Table of minimum optical phonon frequency, formation energy, Young's modulus and Poisson's ratio for crystals that contain lead

Calculated values (PET-MAD-S 1.6, UPET 0.3.1) of the minimum optical phonon frequency, formation energy, Young's modulus and Poisson's ratio for 12 crystals that contain lead follow.

```
crystal       structure  min. optical phonon at Γ (cm⁻¹)  formation energy (eV/atom)  Young's modulus (GPa)  Poisson's ratio
Zr2Pb2N3F3         Pmmm                          −188.28                       −1.74                 139.59             0.31
Pb4Se3S            Pmmm                           −45.74                       −0.69                  60.69             0.30
Pb4TeSeS2          P2/m                           −34.87                       −0.63                  60.71             0.29
ZnPbSe2            R-3m                           −29.85                       −0.58                  56.47             0.35
Pb8Te7Se           C2/m                            22.06                       −0.54                  51.69             0.28
SnPb3Te2Se2         R3m                            25.47                       −0.53                  52.72             0.28
K2Pb2SbP           P3m1                            35.26                       −0.43                  38.16             0.24
CdPbAs2           P-4m2                            36.58                       −0.06                  49.57             0.34
Si3Ge4Pb             Cm                            43.02                        0.15                  95.41             0.26
Zn2Pb2SbAsP2         P1                            52.98                       −0.07                  68.97             0.29
OsPb              P2_13                            54.65                        1.13                 107.99             0.36
Si3Ge2PbC2         Cmm2                            60.82                        0.46                 124.66             0.28
```

The tendency is clear but not strict: a higher minimum optical phonon frequency usually means a higher formation energy. Compare Zn2Pb2SbAsP2 with CdPbAs2: minimum optical phonon frequency 52.98 cm⁻¹ against 36.58 cm⁻¹, formation energy −0.07 eV/atom against −0.06 eV/atom. The minimum optical phonon frequency of Zn2Pb2SbAsP2 is higher, yet its formation energy is lower. Of all entries, Si3Ge2PbC2 has the highest minimum optical phonon frequency, at 60.82 cm⁻¹, and Zr2Pb2N3F3 the lowest, at −188.28 cm⁻¹. A negative value in the phonon column marks an imaginary frequency. The structure in this form is therefore not stable. Caution: not every crystal here is known to be makeable, and some exist only on paper.